Maximum shift of a host atom, defect formation energy, outward shift of the neighbours and maximum atomic spin moment for a set of vanadium vacancies

The following table gathers 6 vanadium vacancies, together with their maximum shift of a host atom, defect formation energy, outward shift of the neighbours and maximum atomic spin moment as calculated at the PBE level in the unnamed plane-wave code.

| crystal | crystal structure | defect | max. shift of a host atom (Å) | defect formation energy (eV) | mean outward shift of neighbours (Å) | max. spin moment of an atom (μB) |
|---|---|---|---|---|---|---|
| VMoN2 | P6_3/mmc | V vacancy, cell of 31 atoms | 0.147 | 4.28 | 0.1 | 0.40 |
| NbVO4 | Pmma | V vacancy, cell of 23 atoms | 0.389 | 1.54 | 0.2 | 0.55 |
| V3Al3C4O4 | Pm | V vacancy (next to 2 C and 3 O), cell of 27 atoms | 0.218 | 0.62 | 0.1 | 0.84 |
| Ca3VAs2C | P-6m2 | V vacancy, cell of 27 atoms | 0.362 | 0.65 | 0.4 | 0.94 |
| LuVO4 | I4_1/amd | V vacancy, cell of 35 atoms | 0.143 | 16.38 | 0.1 | 1.01 |
| V2AlO4 | I4_1/amd | V vacancy, cell of 27 atoms | 0.160 | 1.37 | 0.1 | 1.59 |

As for the maximum shift of a host atom, the two ends of the range are marked by the V vacancy in NbVO4 with 0.389 Å and by the V vacancy in LuVO4 with 0.143 Å. As a rule, though not without exceptions, the crystals whose outward shift of the neighbours is larger are also those whose maximum shift of a host atom is larger. Contrary to this tendency, the V vacancy in Ca3VAs2C has a larger outward shift of the neighbours than the V vacancy in NbVO4 (0.4 Å against 0.2 Å), while its maximum shift of a host atom is smaller (0.362 Å against 0.389 Å).

All defects here are neutral, and their energies refer to atoms exchanged with the pure elements.